# Calculated Fermi velocity and formation energy for crystals that contain nitrogen

The table lists the Fermi velocity and formation energy of 14 crystals that contain nitrogen, calculated with PBE in CP2K.

| crystal | structure | mean Fermi velocity (×10⁵ m/s) | formation energy (eV/atom) |
|---|---|---|---|
| NbVN2 | P3m1 | 2.666 | -0.83 |
| ZrNbCN | Pmm2 | 2.995 | -0.70 |
| NbMoN2 | P3m1 | 3.141 | -0.50 |
| Mo2SiN | P4/mmm | 3.373 | 0.50 |
| TaMoCN | P3m1 | 3.608 | -0.49 |
| VMoN2 | Pmm2 | 3.755 | -0.77 |
| VWN2 | Pmm2 | 3.852 | -0.78 |
| B2SbN | P3m1 | 4.061 | 0.84 |
| HfWN2 | P-3m1 | 4.115 | -0.86 |
| TiCrN2 | P4/mmm | 5.579 | -1.19 |
| InAsN2 | P-4m2 | 6.325 | 0.56 |
| HfTiCN | R3m | 6.462 | -1.45 |
| WMoN2 | P-3m1 | 7.250 | -0.38 |
| ZrPbSbN | P3m1 | 8.013 | -0.53 |

The Fermi velocity ranges from 2.666 ×10⁵ m/s for NbVN2 to 8.013 ×10⁵ m/s for ZrPbSbN. Sorting the rows by Fermi velocity leaves the formation energy without any recognisable pattern. For the 3 entries that contain niobium, the mean Fermi velocity comes to 2.934 ×10⁵ m/s. The other entries average 5.127 ×10⁵ m/s.